### Calculated distance to the site's neighbours and change in volume per atom for point defects in crystals that contain lead

The table lists the distance to the site's neighbours and change in volume per atom of 11 point defects in crystals that contain lead, calculated with r2SCAN+rVV10 in the unnamed plane-wave code.

| crystal | crystal structure | defect | mean distance to neighbours (Å) | change in volume (%) |
|---|---|---|---|---|
| Li7Pb2 | Cmmm | Cd-doped, cell of 36 atoms | 3.0608 | -0.3 |
| Si3Ge6SnPb2 | P31m | In-doped, cell of 36 atoms | 2.5745 | -0.8 |
| Ge2SnPbSe4 | Pm | 25% Cl, +2.25% biaxial strain in the (001) plane | 2.8830 | -1.2 |
| PbS | rock salt | Mg-doped, cell of 32 atoms | 2.7567 | -1.9 |
| Al2PbO4 | Ama2 | Ga-doped, cell of 42 atoms | 1.8316 | 0.5 |
| SnPb3Te3Se | P4/mmm | Bi-doped, cell of 32 atoms | 3.1402 | 0.0 |
| Sn2Pb5Se3S4 | Imm2 | 12.5% P | 2.8785 | -0.9 |
| PbTe | rock salt | Ti-doped, cell of 32 atoms | 3.0295 | -1.8 |
| Ag5Pb2O6 | P-31m | 16.7% N | 2.1556 | -1.6 |
| PbI2 | P3m1 | Se-doped, cell of 36 atoms | 2.9101 | -1.7 |
| Mg3Pb4Se4S3 | R3m | As-doped, cell of 42 atoms | 2.8461 | -0.4 |

Across the table, the distance to the site's neighbours says little about the change in volume per atom. Cd-doped Li7Pb2 and Ti-doped PbTe match closely in distance to the site's neighbours (3.0608 Å, 3.0295 Å) yet not in change in volume per atom (-0.3 %, -1.8 %).